Below are calculated values for 7 crystals of three elements. The table gives the elastic constant C12, elastic constant C11, Poisson's ratio and elastic constant C44, computed with RPBE+D3 in VASP 6.6.1.

\begin{tabular}{lrrrrr}
\hline
crystal & structure & C12 (GPa) & C11 (GPa) & Poisson's ratio & C44 (GPa) \\
\hline
InB3N4 & P-43m & 173 & 438.9 & 0.2652 & 155 \\
SrSnO3 & cubic perovskite & 70 & 263.8 & 0.2400 & 77 \\
BaSnO3 & cubic perovskite & 70 & 239.5 & 0.2213 & 88 \\
BiClO & P4/nmm & 58 & 118.7 & 0.2790 & 17 \\
Al2SbAs & P-4m2 & 23 & 113.0 & 0.2622 & 44 \\
BiBrO & P4/nmm & 51 & 107.1 & 0.2553 & 16 \\
BiIO & P4/nmm & 37 & 95.8 & 0.2448 & 12 \\
\hline
\end{tabular}

InB3N4 has the highest elastic constant C11 in the table, 438.9 GPa. BiIO has the lowest, 95.8 GPa. Crystals with a higher elastic constant C11 mostly have a higher elastic constant C44 as well.

An exception to the trend: SrSnO3 has a higher elastic constant C11 than BaSnO3 (263.8 GPa against 239.5 GPa), but a lower elastic constant C44 (77 GPa against 88 GPa). The 3 crystals that contain bismuth have a mean elastic constant C11 of 107.2 GPa. The others have a mean of 263.8 GPa.